**Distance to the site's neighbours and change in volume per atom for a set of point defects in crystals that contain iodine**

Using MACE at the MACE-MPA-0+D3(BJ) level, we obtained the distance to the site's neighbours and change in volume per atom of 13 point defects in crystals that contain iodine, as listed below.

<table>
<tr><th>crystal</th><th>crystal structure</th><th>defect</th><th>mean distance to neighbours (Å)</th><th>change in volume (%)</th></tr>
<tr><td>HgIBr</td><td>P-4m2</td><td>25% Te</td><td>2.71</td><td>2.2</td></tr>
<tr><td>CdHgI4</td><td>P-4m2</td><td>6.25% Te</td><td>2.76</td><td>1.3</td></tr>
<tr><td>Sr2IN</td><td>R-3m</td><td>C-doped, cell of 28 atoms</td><td>2.72</td><td>1.1</td></tr>
<tr><td>Rb2IBr</td><td>P4/mmm</td><td>S-doped, cell of 32 atoms</td><td>3.25</td><td>0.4</td></tr>
<tr><td>SbI3Cl8</td><td>P-1</td><td>11.1% Se</td><td>2.65</td><td>0.1</td></tr>
<tr><td>PbI2</td><td>CdI2 type</td><td>Ga-doped, −0.75% biaxial strain in the (0001) plane, cell of 27 atoms</td><td>3.15</td><td>0.1</td></tr>
<tr><td>NbI2O</td><td>C2</td><td>25% Ta</td><td>1.95</td><td>0.0</td></tr>
<tr><td>Cs3RbI2Br2</td><td>R-3m</td><td>Se-doped, cell of 32 atoms</td><td>3.55</td><td>-0.1</td></tr>
<tr><td>AuI</td><td>P4_2/ncm</td><td>12.5% Te, +3% biaxial strain in the (001) plane</td><td>2.56</td><td>-0.7</td></tr>
<tr><td>ZrTiI2N2</td><td>Pmm2</td><td>Se-doped, cell of 24 atoms</td><td>2.67</td><td>-0.8</td></tr>
<tr><td>SbSI</td><td>Pnma</td><td>12.5% Te</td><td>2.95</td><td>-1.0</td></tr>
<tr><td>MnPbI4</td><td>R-3m</td><td>Br-doped, cell of 24 atoms</td><td>2.78</td><td>-1.0</td></tr>
<tr><td>RbKIBr</td><td>P4/mmm</td><td>12.5% Ba</td><td>3.33</td><td>-2.5</td></tr>
</table>

Se-doped Cs3RbI2Br2 shows the largest distance to the site's neighbours in the set, 3.55 Å, and NbI2O with 25% Ta the smallest, 1.95 Å. Within this set, the change in volume per atom shows no evident dependence on the distance to the site's neighbours. The distance to the site's neighbours hardly distinguishes HgIBr with 25% Te (2.71 Å) from Se-doped ZrTiI2N2 (2.67 Å), but the change in volume per atom does, at 2.2 % and -0.8 %.